Calculated values of distance to the site's neighbours and change in volume per atom are given below for 8 point defects in crystals that contain zinc. All were obtained with PBEsol in the unnamed code.

```
crystal     crystal structure                                                                defect  mean distance to neighbours (Å)  change in volume (%)
Zn3N2                    Ia-3                                            Al-doped, cell of 40 atoms                           1.9252                   0.2
ZnCdSeS                  Pmm2  Mn-doped, +0.75% biaxial strain in the (100) plane, cell of 32 atoms                           2.4410                   0.3
ZnS               zinc blende                                                                25% Cu                           2.2539                  -3.2
MgZnCdO3                 P3m1                                            Cl-doped, cell of 36 atoms                           2.5450                   3.0
ZnHgSeS                  Pmm2                                             I-doped, cell of 32 atoms                           2.8960                   2.9
InGaZnO4                  R3m                                            Nb-doped, cell of 28 atoms                           2.0761                   0.6
ZnHgS2                   P3m1                                            Cl-doped, cell of 36 atoms                           2.7503                   1.2
Mg2Zn2BeS5                R3m                                            Cl-doped, cell of 40 atoms                           2.4538                   1.0
```

The change in volume per atom is largest for Cl-doped MgZnCdO3, with 3.0 %, and smallest for ZnS with 25% Cu, with -3.2 %. A general tendency is seen: as the change in volume per atom becomes larger, the distance to the site's neighbours mostly becomes larger too. One departure from this is found for Al-doped Zn3N2 compared with ZnS with 25% Cu. The change in volume per atom is larger for Al-doped Zn3N2 (0.2 % against -3.2 %), but the distance to the site's neighbours is smaller (1.9252 Å against 2.2539 Å).